Computed Young's modulus, transverse speed of sound, Poisson's ratio and mean nearest-neighbour distance of crystals of space group R3 that contain sulfur

The table lists the Young's modulus, transverse speed of sound, Poisson's ratio and mean nearest-neighbour distance of 10 crystals of space group R3 that contain sulfur, calculated with PET-OMat-S in UPET 0.3.1. Whether every one of these crystals can be made remains open, since calculations of this kind do not show it. Some exist only on paper.

```
crystal      Young's modulus (GPa)  transverse speed of sound (km/s)  Poisson's ratio  mean nearest-neighbour distance (Å)
Fe4TeS7                      281.7                               4.6             0.19                               2.2567
NbCr2AlS6                    117.3                               3.5             0.23                               2.3948
Al3GaS6                      114.1                               3.7             0.29                               2.4003
Sc3AlGa4S12                   48.2                               2.2             0.39                               2.4066
Al2GaInS6                     95.6                               3.1             0.31                               2.4284
Ga3InS6                       59.7                               2.2             0.37                               2.4314
Mg2ZrVS6                      72.4                               2.9             0.33                               2.4453
Fe4Te7S                      168.7                               2.9             0.23                               2.5190
GaIn3S6                       61.1                               2.2             0.36                               2.5286
Y3Au3SeS5                     33.4                               1.4             0.38                               2.5897
```

The mean nearest-neighbour distance peaks at 2.5897 Å for Y3Au3SeS5 and bottoms out at 2.2567 Å for Fe4TeS7. The table shows a tendency for the transverse speed of sound to decrease as the mean nearest-neighbour distance increases. Mg2ZrVS6 and Sc3AlGa4S12 go against this tendency: Mg2ZrVS6 has the larger mean nearest-neighbour distance (2.4453 Å against 2.4066 Å), yet its transverse speed of sound is higher (2.9 km/s against 2.2 km/s). Nearly equal mean nearest-neighbour distances, 2.4003 Å for Al3GaS6 and 2.4066 Å for Sc3AlGa4S12, come with transverse speeds of sound that differ clearly, 3.7 km/s and 2.2 km/s.